# Band gaps of crystals that contain gallium

Listed below are the band gaps of 9 crystals that contain gallium, as calculated with PW91 in Quantum ESPRESSO. Before these calculations, the crystal structures had been relaxed with LDA. Of the listed quantities, only the mean atomic mass is not a calculated result, since the formula fixes it. Measured band gaps are usually larger than those calculated with PW91. Some of these crystals exist only on paper. The calculations do not tell whether all of them can be made.

| crystal | structure | band gap (eV) | mean atomic mass (u) |
|---|---|---|---|
| Sc2Al3GaN6 | P3m1 | 1.1 | 27.1 |
| Sc3GaO6 | R3 | 4.5 | 30.1 |
| Y2Al3GaN6 | P3m1 | 0.6 | 34.4 |
| Al3GaIn2N6 | P3m1 | 2.0 | 38.7 |
| GaIn3O6 | R3 | 1.6 | 51.0 |
| AlGa3As3P | Pm | 1.0 | 61.5 |
| AlGa6InAs6P2 | Cm | 0.7 | 67.0 |
| TiNbGa2 | Pmmm | 0.0 | 70.1 |
| Ga3InAs3P | Pm | 0.3 | 72.5 |

- As a tendency, mean atomic mass drops as band gap grows. Entries with a larger band gap generally show a lower mean atomic mass.
- For Al3GaIn2N6 and Sc2Al3GaN6 the tendency is reversed: band gap 2.0 eV against 1.1 eV, mean atomic mass 38.7 u against 27.1 u, so Al3GaIn2N6 has the larger band gap but the higher mean atomic mass.
- Of all entries, Sc3GaO6 has the largest band gap (4.5 eV) and TiNbGa2 the smallest (0.0 eV).